Worked example: shear modulus, density, bulk modulus and mean nearest-neighbour distance of crystals that contain aluminium

The table lists the shear modulus, density, bulk modulus and mean nearest-neighbour distance of 9 crystals that contain aluminium. All values were calculated with PET-OMat-S in UPET.

```
crystal,structure,shear modulus (GPa),density (g/cm³),bulk modulus (GPa),mean nearest-neighbour distance (Å)
Al2GaBN4,Aem2,146.5,4.127,215.5,1.736
Ti3Ta3Al2C4,P-3m1,126.2,8.295,177.1,2.267
AlCo2Pt,I4/mmm,57.3,11.054,166.3,2.584
Mn4AlInC2,P-6m2,85.1,6.762,154.4,2.165
Zr4AlInC2,P-6m2,77.7,6.136,113.2,2.506
Al5In4Ni6,R3,65.0,6.665,112.4,2.489
HfAl3,I4/mmm,69.6,6.278,103.9,2.830
Al7As5P2,R3m,41.4,3.261,71.2,2.438
AlGa8InAs10,P-4,35.6,4.943,58.0,2.498
```

Of all the crystals, Al2GaBN4 has the highest shear modulus. It is 146.5 GPa. At the other end stands AlGa8InAs10, with 35.6 GPa. Crystals with a higher bulk modulus mostly have a higher shear modulus as well. Not every pair follows the trend. Take AlCo2Pt and Zr4AlInC2, with a bulk modulus of 166.3 GPa and 113.2 GPa. The shear modulus values are 57.3 GPa and 77.7 GPa. So the shear modulus of AlCo2Pt is lower, against the trend.